Films with (11-20) faces: calculated minimum direct gap and electron affinity

Below are calculated values of the minimum direct gap and electron affinity for 7 films with (11-20) faces, obtained with r2SCAN+D4 in the unnamed code. The geometries used here come from earlier relaxations with PBE.

| crystal | crystal structure | film | minimum direct gap (eV) | electron affinity (eV) |
|---|---|---|---|---|
| Al2PN(11-20) | P3m1 | 15.7 Å | 0.9 | 4.235 |
| MgHgTeSe(11-20) | R3m | 13.5 Å | 1.3 | 4.178 |
| CdHgTeS(11-20) | P3m1 | 8.9 Å | 1.3 | 4.447 |
| Mg3ZnO4(11-20) | R-3m | 4.5 Å | 1.1 | 3.379 |
| InCuO2(11-20) | P6_3/mmc | 8.4 Å | 0.4 | 4.232 |
| GaInAs2(11-20) | P3m1 | 6.3 Å | 1.5 | 4.346 |
| Ga5As2P3(11-20) | R3m | 7.9 Å | 1.9 | 3.995 |

Across the table, the electron affinity ranges from 3.379 eV for Mg3ZnO4(11-20) to 4.447 eV for CdHgTeS(11-20). No consistent trend links the minimum direct gap to the electron affinity in these data.